Calculated band gaps for crystals that contain arsenic

Here you find calculated band gaps for 10 crystals that contain arsenic. The method is vdW-DF2, and the program is SIESTA. We did not relax the structures with the same method. The relaxation was done before, with r2SCAN. The mean atomic mass is not a calculated result. It follows from the formula.

| crystal | structure | mean atomic mass (u) | band gap (eV) |
|---|---|---|---|
| In2SbAs | R3m | 107 | 0.00 |
| Ga2SbAs | R3m | 84 | 0.00 |
| GaIn2SbAs2 | Imm2 | 95 | 0.00 |
| Al3InAs2P2 | Pm | 51 | 1.79 |
| Al3GaAs2P2 | Pm | 45 | 1.72 |
| Al2SbAs | R3m | 63 | 0.59 |
| B2SbAs | R3m | 55 | 1.08 |
| Al3BAs2P2 | Pm | 38 | 0.98 |
| AlGa2As2P | Imm2 | 58 | 1.16 |
| CuGeAsSe | R3m | 73 | 0.00 |

Crystals with a higher mean atomic mass tend to have a smaller band gap. Take Al3InAs2P2 and Al3BAs2P2. The mean atomic mass of Al3InAs2P2 is higher (51 u vs. 38 u), but its band gap is larger (1.79 eV vs. 0.98 eV). This goes against the trend.